### Mean nearest-neighbour distance and surface energy for films that contain copper

Below are 10 films that contain copper with their mean nearest-neighbour distance and surface energy. All values come from PET-OMAD-S calculations run in UPET 0.3.1.

```
crystal           crystal structure    film  mean nearest-neighbour distance (Å)  surface energy (J/m²)
InCuTe2(010)                   C2/m   6.2 Å                                2.705                  0.453
InCuAg2(100)                  I-4m2   4.0 Å                                2.688                  1.051
In2Cu(010)                     C2/m   3.5 Å                                2.566                  0.754
TiCu(100)                    P4/nmm   7.7 Å                                2.545                  2.279
CuPt(11-20)                    R-3m   5.5 Å                                2.538                  2.174
Cu6Ag(001)                     C2/m  17.2 Å                                2.499                  2.080
CuRu(10-10)                    R-3m   3.8 Å                                2.477                  2.402
AlCu3(010)                   P2_1/m   4.0 Å                                2.456                  1.790
Cu2IN(100)                    I-4m2   5.3 Å                                1.988                  0.428
Ga2CuSiN4(11-20)              P-6m2   8.0 Å                                1.828                  1.756
```

The mean nearest-neighbour distance and the surface energy show no clear relation in this table. Averaged over the 3 crystals that contain indium, the surface energy is 0.753 J/m². For the rest it is 1.844 J/m². At the two ends of the surface energy range are CuRu(10-10), with 2.402 J/m², and Cu2IN(100), with 0.428 J/m².